**Computed data for crystals of space group Fm-3m that contain oxygen: minimum optical phonon frequency, lattice parameter a, maximum zone-centre phonon frequency without LO shift and formation energy**

All values in the table were calculated with SevenNet-0 in SevenNet 0.13.0 and give the minimum optical phonon frequency, lattice parameter a, maximum zone-centre phonon frequency without LO shift and formation energy of 11 crystals of space group Fm-3m that contain oxygen.

| crystal | min. optical phonon at Γ (cm⁻¹) | a (Å) | max. phonon at Γ, no LO shift (cm⁻¹) | formation energy (eV/atom) |
|---|---|---|---|---|
| Sr2ZrTiO6 | -142.2 | 8.1348 | 816 | -3.20 |
| Mg2TaAlO6 | -312.1 | 7.6319 | 992 | -2.49 |
| BaCaZr2O6 | -175.9 | 8.4208 | 817 | -3.18 |
| SrHfRu2O6 | -378.8 | 7.8556 | 707 | -1.39 |
| Ba2TaAlO6 | 125.8 | 8.0600 | 739 | -3.03 |
| Sr2HfPbO6 | -175.5 | 8.4218 | 788 | -2.52 |
| Ba2ZrHfO6 | 61.7 | 8.4555 | 782 | -3.35 |
| Ti2SnPbO6 | -209.4 | 7.9219 | 786 | -2.27 |
| Ca6SnO8 | 119.8 | 9.6104 | 502 | -2.76 |
| Ba2TiPbO6 | 63.6 | 8.3740 | 644 | -2.42 |
| Ca2TiRuO6 | -208.9 | 7.8184 | 824 | -2.42 |

Ca6SnO8 has the largest lattice parameter a in the table (9.6104 Å), and Mg2TaAlO6 has the smallest lattice parameter a (7.6319 Å). The crystals with a larger lattice parameter a mostly also have a higher minimum optical phonon frequency. Sr2HfPbO6 runs against this tendency: its lattice parameter a is larger than that of Ba2TaAlO6 (8.4218 Å vs. 8.0600 Å), but its minimum optical phonon frequency is lower (-175.5 cm⁻¹ vs. 125.8 cm⁻¹).

Where a frequency is negative, it stands for an imaginary mode, and the structure is then not stable in this form.